### Results for ionisation energy and band gap of sheets that contain bismuth

This table contains 8 sheets that contain bismuth. Their ionisation energy and band gap were computed in VASP with optB86b-vdW. The crystal structures had been relaxed with PBE+D3(BJ) before these calculations were made.

```
crystal             form  ionisation energy (eV)  band gap (eV)
BiI3        single layer                   6.581          2.532
Bi4Te2Se3S  single layer                   5.724          0.819
BiAsTe2Se   single layer                   5.294          0.740
BiSbSe3     single layer                   5.817          0.707
Bi2S2O          2 layers                   5.177          0.647
Bi2Te3          2 layers                   5.120          0.544
BiSbTe3         2 layers                   4.955          0.448
BiSbTe2Se       2 layers                   5.038          0.405
```

- For BiI3 an ionisation energy of 6.581 eV was obtained, the highest in the set, and for BiSbTe3 one of 4.955 eV, the lowest.
- A tendency is seen for the band gap to rise with the ionisation energy: a higher ionisation energy mostly goes with a larger band gap.
- An exception is found in BiSbSe3 and Bi4Te2Se3S: the ionisation energy of BiSbSe3 is higher (5.817 eV against 5.724 eV), yet its band gap is smaller (0.707 eV against 0.819 eV).
- A mean ionisation energy of 5.226 eV is found for the 5 crystals that contain tellurium, compared with 5.858 eV for the rest.